### Calculated Fermi velocity and volume per atom of crystals of space group P3m1

The table below gives calculated values of the Fermi velocity and volume per atom for 6 crystals of space group P3m1. All calculations used rev-vdW-DF2 as implemented in VASP.

| crystal | mean Fermi velocity (×10⁵ m/s) | volume per atom (Å³) |
|---|---|---|
| GaBAsN | 9.89 | 14.23 |
| TiPbSeC | 5.86 | 20.71 |
| CrSeS | 3.28 | 18.26 |
| Co2PBr | 2.49 | 18.07 |
| CoNiSbI | 2.29 | 22.43 |
| VBiCl | 1.81 | 22.53 |

A larger volume per atom mostly goes together with a lower Fermi velocity. One departure from this trend involves TiPbSeC and Co2PBr: although the volume per atom of TiPbSeC is larger (20.71 Å³ versus 18.07 Å³), its Fermi velocity, 5.86 ×10⁵ m/s, is higher than that of Co2PBr, 2.49 ×10⁵ m/s. Calculations of this kind do not show whether all of these crystals can be made, and some of them exist only on paper.